**Calculated density of states near the Fermi level and work function for films that contain palladium**

Calculated values of density of states near the Fermi level and work function follow for 6 films that contain palladium. Method: optB88-vdW. Program: SIESTA 5.4.2. Before these calculations, the structures were relaxed with r2SCAN.

| crystal | crystal structure | film | DOS within 0.2 eV of the Fermi level (states/eV per atom) | work function (eV) |
|---|---|---|---|---|
| Lu2InPd2(100) | P4/mbm | 11.4 Å | 0.57 | 3.16 |
| SrPd2Ge2(100) | I4/mmm | 6.6 Å | 0.46 | 3.45 |
| YPd2Ge2(100) | I4/mmm | 8.4 Å | 0.60 | 4.20 |
| InNiPdSb(100) | Pmn2_1 | 3.6 Å | 0.65 | 4.27 |
| NiPdGe2(010) | Pmc2_1 | 18.0 Å | 0.40 | 4.34 |
| PdPtAs4(001) | P2_1/c | 9.0 Å | 0.49 | 5.18 |

InNiPdSb(100) has the highest density of states near the Fermi level in the table, at 0.65 states/eV per atom. NiPdGe2(010) has the lowest, at 0.40 states/eV per atom. Knowing the density of states near the Fermi level of a crystal in this table does not help predict its work function.